The table lists the mean nearest-neighbour distance and Fermi velocity of 6 crystals of space group P4/mmm, calculated with r2SCAN in GPAW. The column of mean atomic masses follows from the formulas and requires no calculation of the crystals.

<table>
<tr><th>crystal</th><th>mean nearest-neighbour distance (Å)</th><th>mean Fermi velocity (×10⁵ m/s)</th><th>mean atomic mass (u)</th></tr>
<tr><td>SnPb</td><td>3.0956</td><td>12.441</td><td>163.0</td></tr>
<tr><td>Hf2ZnSi</td><td>2.8359</td><td>5.456</td><td>112.6</td></tr>
<tr><td>ZrAl</td><td>2.9913</td><td>5.290</td><td>59.1</td></tr>
<tr><td>GaAgRe2</td><td>2.6408</td><td>4.529</td><td>137.5</td></tr>
<tr><td>AlAgRe2</td><td>2.6471</td><td>4.221</td><td>126.8</td></tr>
<tr><td>InAgRe2</td><td>2.7384</td><td>4.208</td><td>148.8</td></tr>
</table>

Of the crystals in the table, SnPb has the highest Fermi velocity (12.441 ×10⁵ m/s) and InAgRe2 the lowest Fermi velocity (4.208 ×10⁵ m/s). With some exceptions, the crystals with a larger mean nearest-neighbour distance are also those with a higher Fermi velocity. InAgRe2 and GaAgRe2 do not follow this trend. InAgRe2 has the larger mean nearest-neighbour distance (2.7384 Å against 2.6408 Å), but its Fermi velocity is lower (4.208 ×10⁵ m/s against 4.529 ×10⁵ m/s). Grouping the table by whether the crystals contain rhenium gives a mean Fermi velocity of 4.319 ×10⁵ m/s for those 3 crystals and 7.729 ×10⁵ m/s for the others. For AlAgRe2 4.221 ×10⁵ m/s, GaAgRe2 4.529 ×10⁵ m/s, InAgRe2 4.208 ×10⁵ m/s, the Fermi velocity does not vary monotonically with the position of the exchanged element in its group.